## Defect formation energy and gap between filled and empty levels for point defects in crystals that contain silicon

The table holds calculated defect formation energy and gap between filled and empty levels. It covers 15 point defects in crystals that contain silicon. The method is r2SCAN, and the program is GPAW.

| crystal | crystal structure | defect | defect formation energy (eV) | gap between filled and empty levels (eV) |
|---|---|---|---|---|
| Si3Ge3N8 | P-6 | Si-on-Ge antisite, cell of 28 atoms | -2.5 | 3.9 |
| SiGe4SnN8 | C2/m | Sn-on-Ge antisite (4-fold site), cell of 28 atoms | 0.6 | 2.0 |
| SiO2 | P4_12_12 | O vacancy, cell of 23 atoms | 1.0 | 6.2 |
| HfPtSi | Pnma | Pt-on-Si antisite, cell of 24 atoms | 1.4 | 0.0 |
| Si3As4 | P-43m | As vacancy, cell of 27 atoms | 2.5 | 0.0 |
| Si10Ge12SnPb | P1 | Ge vacancy (site 6 of 12), cell of 23 atoms | 2.7 | 0.0 |
| SiGe3 | P-6m2 | Ge vacancy (next to 1 Ge and 3 Si), cell of 31 atoms | 3.4 | 0.0 |
| Si | diamond | Si vacancy, cell of 53 atoms | 3.5 | 0.0 |
| SiGe | C2/m | Ge vacancy (site 2 of 3), cell of 35 atoms | 3.6 | 0.0 |
| TiSi4C5 | Cm | C-on-Si antisite (site 4 of 4), cell of 30 atoms | 4.0 | 1.6 |
| Si2Ge | Imm2 | Ge vacancy, cell of 29 atoms | 4.0 | 0.0 |
| Si5SnC6 | C2 | C-on-Si antisite (site 1 of 3), cell of 36 atoms | 4.3 | 1.7 |
| Si3SnO8 | Cmmm | O vacancy (next to 1 O, 2 Si and 1 Sn), cell of 23 atoms | 4.3 | 3.5 |
| TiSiC2 | P3m1 | C-on-Si antisite (site 1 of 2), cell of 32 atoms | 5.0 | 1.2 |
| SiC | P3m1 | Si vacancy (site 5 of 5), cell of 39 atoms | 6.6 | 0.5 |

No clear trend links gap between filled and empty levels and defect formation energy in these data. The defect formation energy ranges from -2.5 eV for the Si-on-Ge antisite in Si3Ge3N8 to 6.6 eV for the Si vacancy in SiC.

Each defect energy assumes exchange of atoms with the pure elements. No charged defects are considered.